We calculated maximum zone-centre phonon frequency without LO shift, density and volume per atom for 13 crystals that contain arsenic. All values come from PET-MAD-S 1.6 calculations carried out in UPET. Calculations of this kind do not show whether all of these crystals can be made, and some of them exist only on paper.

```
crystal	max. phonon at Γ, no LO shift (cm⁻¹)	density (g/cm³)	volume per atom (Å³)
Al3B2As2N3 (R3m)	971.03	3.89	12.565
B5As3N2 (Imm2)	948.58	4.98	10.222
B4Sb2AsP (P3m1)	755.92	5.31	15.362
AlGa2AsN2 (P3m1)	693.02	5.27	14.141
Al2AsN (P4/mmm)	512.09	4.37	13.585
NbAsF (Cmmm)	466.48	6.02	17.177
Al5As2P3 (Imm2)	447.92	2.92	21.449
Ga2BSb2As (I-4m2)	386.20	6.66	19.482
GaAlAs2 (R3m)	361.80	4.48	22.867
AlAs (zinc blende)	353.05	3.69	22.926
Al2InSb2As (Cm)	334.64	4.68	28.797
Ga4InSb4As (R3m)	251.47	5.50	28.870
ZnGaHgAs2 (P2/m)	187.43	7.64	21.108
```

Of all the entries, Ga4InSb4As reaches the largest volume per atom and B5As3N2 the smallest, with 28.870 Å³ and 10.222 Å³ respectively. Crystals with a larger volume per atom tend to have a lower maximum zone-centre phonon frequency without LO shift, though not in every case. The tendency does not hold for AlAs and ZnGaHgAs2. Although the volume per atom of AlAs is larger (22.926 Å³ compared with 21.108 Å³), its maximum zone-centre phonon frequency without LO shift of 353.05 cm⁻¹ is higher than the 187.43 cm⁻¹ of ZnGaHgAs2. The same kind of deviation appears for B4Sb2AsP and Al2AsN. With 15.362 Å³, B4Sb2AsP has the larger volume per atom of the two (against 13.585 Å³ for Al2AsN), and yet its maximum zone-centre phonon frequency without LO shift of 755.92 cm⁻¹ is higher than the value of 512.09 cm⁻¹ for Al2AsN. The mean volume per atom is 12.628 Å³ for the 4 crystals that contain nitrogen and 22.004 Å³ for all other entries.